## Films with (110) faces that contain iridium: work function and density of states near the Fermi level

This table presents the work function and density of states near the Fermi level of 11 films with (110) faces that contain iridium. The values were computed with PBE using CP2K. The crystal structures used in these calculations had previously been relaxed with PBEsol.

| crystal | crystal structure | film | work function (eV) | DOS within 0.2 eV of the Fermi level (states/eV per atom) |
|---|---|---|---|---|
| CuIr(110) | P4/mmm | 3.8 Å | 5.27 | 2.60 |
| AlGaIrRu(110) | P4mm | 6.3 Å | 4.91 | 0.90 |
| TiAlCoIr(110) | – | 8 Å, Ti at the surface | 4.67 | 0.78 |
| Al3CoPtIr(110) | P4mm | 8.1 Å | 5.08 | 0.62 |
| TaAlCuIr(110) | – | 8 Å, Ta at the surface | 4.37 | 0.62 |
| Al5Ni2IrRu2(110) | P4mm | 8.4 Å | 4.95 | 0.61 |
| Al2CoIr(110) | – | 8 Å, Al at the surface | 4.98 | 0.61 |
| LaIrP(110) | I4_1md | 5.8 Å | 3.33 | 0.49 |
| TiIrSi2(110) | Pmc2_1 | 8.9 Å | 4.87 | 0.46 |
| Li2GaIr(110) | F-43m | 4.2 Å | 3.45 | 0.40 |
| AlIr(110) | CsCl type | 16.9 Å | 5.14 | 0.24 |

In these data the density of states near the Fermi level shows no consistent dependence on the work function. Of all the entries, CuIr(110) shows the highest density of states near the Fermi level (2.60 states/eV per atom) and AlIr(110) the lowest (0.24 states/eV per atom).